## Net spin moment per atom and mean nearest-neighbour distance of crystals that contain manganese

We calculate the net spin moment per atom and mean nearest-neighbour distance of 7 crystals that contain manganese with r2SCAN+rVV10, running the unnamed code, and collect the results in this table. The calculations do not produce the mean atomic mass. We compute it from the formula.

```
crystal	structure	mean atomic mass (u)	net moment per atom (μB)	mean nearest-neighbour distance (Å)
V2MnCdO7	C2	34.7	0.455	1.7872
MnWO4	P2/c	50.5	0.833	1.8816
MnNiO3	R-3	32.3	0.200	1.8887
MnSb2F12	P-1	35.1	0.333	1.9099
LiMn2O3	C2/c	27.5	1.500	2.0410
Ba2ZrMnO6	P4/mmm	51.7	0.300	2.1365
LuMnRh2	Heusler	108.9	1.143	2.7516
```

At 1.500 μB, the net spin moment per atom of LiMn2O3 is the largest in the table. MnNiO3 sits at the other end with 0.200 μB. We see no clear link between the mean nearest-neighbour distance and the net spin moment per atom across this table.